Table of work function and surface energy for films with (10-11) faces that contain silver

I ran PBE calculations in VASP for 7 films with (10-11) faces that contain silver, and the table collects the resulting work function and surface energy.

| crystal | crystal structure | film | work function (eV) | surface energy (J/m²) |
|---|---|---|---|---|
| Ag2O(10-11) | CdI2 type | 12.1 Å | 5.2 | 0.50 |
| AgAu4(10-11) | R-3m | 5.0 Å | 5.1 | 0.81 |
| AgAu(10-11) | R-3m | 7.5 Å | 4.8 | 0.83 |
| Ag2Au(10-11) | CdI2 type | 9.6 Å | 4.6 | 0.74 |
| AlAg(10-11) | R-3m | 5.1 Å | 4.3 | 0.78 |
| In2Ag(10-11) | P-3m1 | 13.4 Å | 3.9 | 0.51 |
| SrAg4As2(10-11) | R-3m | 3.9 Å | 3.3 | 0.71 |

For these crystals, knowing the surface energy does not help much in guessing the work function. The 3 crystals that contain gold have a mean surface energy of 0.79 J/m², while the rest average 0.62 J/m².